# Calculated volume per atom and density for crystals of space group Cmmm

None of the values in this table are measured. The volume per atom and density of these 7 crystals of space group Cmmm come from MACE-MPA-0 calculations carried out in MACE. One column is not a result of the calculations at all: the mean atomic mass is given by the formula.

| crystal | mean atomic mass (u) | volume per atom (Å³) | density (g/cm³) |
|---|---|---|---|
| GeSnS4 | 53 | 22.2 | 3.98 |
| TiAl8CuRh2 | 44 | 17.6 | 4.20 |
| TaRu | 141 | 16.1 | 14.59 |
| LaNi4Pd | 80 | 15.4 | 8.64 |
| Zr2NbSiO8 | 36 | 11.6 | 5.15 |
| CoNi4Si5 | 43 | 11.0 | 6.56 |
| TiVO4 | 27 | 10.6 | 4.26 |

- You will see that volume per atom and mean atomic mass tend to rise together: where the volume per atom is larger, the mean atomic mass is mostly higher as well.
- The tendency does not hold everywhere. Take GeSnS4 and TaRu: GeSnS4 has the larger volume per atom, 22.2 Å³ against 16.1 Å³, but its mean atomic mass of 53 u is lower than the 141 u of TaRu.
- The largest volume per atom in the table belongs to GeSnS4, at 22.2 Å³, and the smallest to TiVO4, at 10.6 Å³.